Below are 13 films with (001) faces. Their density of states near the Fermi level and work function were calculated with r2SCAN. The program was VASP.

| crystal | crystal structure | film | DOS within 0.2 eV of the Fermi level (states/eV per atom) | work function (eV) |
|---|---|---|---|---|
| YAs(001) | rock salt | 23.0 Å | 0.1 | 4.043 |
| TiNbSi4(001) | C2/m | 21.5 Å | 0.4 | 4.429 |
| Ta8Au(001) | I4/mmm | 5.1 Å | 1.2 | 3.714 |
| ScC(001) | rock salt | 13.9 Å | 0.8 | 4.447 |
| AgW2(001) | Fmmm | 20.8 Å | 0.7 | 5.826 |
| TaNi3(001) | Pmmn | 4.5 Å | 0.8 | 4.428 |
| La(001) | fcc | 20.6 Å | 1.7 | 2.712 |
| ZrSi(001) | Pnma | 10.6 Å | 0.6 | 3.884 |
| ZrTi2N3(001) | Immm | 18.4 Å | 0.4 | 3.222 |
| PdSe2(001) | Pa-3 | 12.5 Å | 0.4 | 5.006 |
| AlPd8(001) | I4/mmm | 3.9 Å | 1.2 | 4.946 |
| Cd(001) | I4/mmm | 13.0 Å | 0.4 | 3.785 |
| CuAg(001) | C2/m | 17.2 Å | 0.3 | 4.302 |

No crystal in the table has a density of states near the Fermi level above that of La(001), which is 1.7 states/eV per atom. No crystal has one below that of YAs(001), which is 0.1 states/eV per atom. Compare the work function with the density of states near the Fermi level. No clear pattern appears. Compare PdSe2(001) with AlPd8(001). The work function is almost equal, 5.006 eV against 4.946 eV. The density of states near the Fermi level is not, 0.4 states/eV per atom against 1.2 states/eV per atom.